**Change in volume per atom, distance to the site's neighbours and substitution energy of point defects in crystals that contain germanium**

The table below lists the change in volume per atom, distance to the site's neighbours and substitution energy of 9 point defects in crystals that contain germanium. I calculated all values with PBE+D3(BJ) in CP2K.

```
crystal  crystal structure                      defect  change in volume (%)  mean distance to neighbours (Å)  substitution energy (eV)
Ge3C                  P3m1  Bi-doped, cell of 32 atoms                 1.288                            2.747                      1.84
Ge5Sn3                P3m1  Tl-doped, cell of 32 atoms                 0.166                            2.666                      0.88
Si3Ge2C              I-4m2   P-doped, cell of 30 atoms                 3.263                            2.423                     −2.14
Ge                 diamond  As-doped, cell of 32 atoms                 0.911                            2.525                      0.61
SnGeSiC                R3m  Bi-doped, cell of 28 atoms                 1.904                            2.480                      1.49
SiGe                  P3m1  As-doped, cell of 36 atoms                 0.185                            2.437                      0.62
Ge3Sn                 P3m1  Bi-doped, cell of 36 atoms                 2.279                            2.835                      0.87
Ge3N4                I-43d   O-doped, cell of 28 atoms                 2.086                            1.953                     −0.47
SiGeSn                P3m1  In-doped, cell of 24 atoms                 1.619                            2.708                      0.66
```

- The substitution energy ranges from −2.14 eV for P-doped Si3Ge2C up to 1.84 eV for Bi-doped Ge3C.
- Crystals with a larger distance to the site's neighbours mostly have a higher substitution energy as well.
- Among the exceptions I count In-doped SiGeSn and Bi-doped SnGeSiC. Here the crystal with the larger distance to the site's neighbours, In-doped SiGeSn (2.708 Å against 2.480 Å), has the lower substitution energy (0.66 eV against 1.49 eV).
- With distance to the site's neighbours values of 2.423 Å and 2.437 Å, P-doped Si3Ge2C and As-doped SiGe are hard to tell apart by distance to the site's neighbours. Their substitution energy separates them clearly, −2.14 eV against 0.62 eV.